Properties of sheets that contain sulfur: minimum direct gap, energy above the bulk, ionisation energy and electron affinity

Listed here are 13 sheets that contain sulfur with their minimum direct gap, energy above the bulk, ionisation energy and electron affinity. The values were calculated with r2SCAN+D3(BJ), using the unnamed code.

| crystal | form | minimum direct gap (eV) | energy above the bulk (J/m²) | ionisation energy (eV) | electron affinity (eV) |
|---|---|---|---|---|---|
| SbS2 | 4 layers | 1.2 | 0.539 | 4.93 | 3.725 |
| Bi2S2O | 2 layers | 0.9 | 0.618 | 5.09 | 4.191 |
| WMoTe2S2 | single layer | 1.2 | 0.396 | 5.21 | 3.985 |
| MoS2 | 3 layers | 1.8 | 0.466 | 5.54 | 4.372 |
| Nb2Sn3S10 | single layer | 0.4 | 0.323 | 5.84 | 5.681 |
| Cu2WS4 | 3 layers | 1.8 | 0.350 | 5.87 | 4.241 |
| Hf3SeS5 | 2 layers | 1.5 | 0.336 | 6.39 | 5.059 |
| Sn3Se4S2 | single layer | 1.6 | 0.285 | 6.54 | 5.176 |
| Hf3SnSe2S6 | 2 layers | 0.3 | 0.318 | 6.56 | 6.299 |
| ZrHfS4 | 2 layers | 1.5 | 0.344 | 6.73 | 5.245 |
| SiS2 | 2 layers | 2.4 | 0.343 | 6.73 | 4.981 |
| Nb2S5 | single layer | 1.1 | 0.252 | 6.86 | 5.782 |
| V2Pd3S8 | 2 layers | 1.6 | 0.484 | 6.91 | 5.396 |

- At one end of the range stands Bi2S2O, with an energy above the bulk of 0.618 J/m². At the other stands Nb2S5, with 0.252 J/m².
- On the whole, the electron affinity is smaller where the energy above the bulk is higher.
- Compared with SiS2, V2Pd3S8 has the higher energy above the bulk (0.484 J/m² against 0.343 J/m²) and yet the larger electron affinity (5.396 eV against 4.981 eV).
- A mean energy above the bulk of 0.309 J/m² is found for the 3 crystals that contain tin, and one of 0.413 J/m² for the remainder.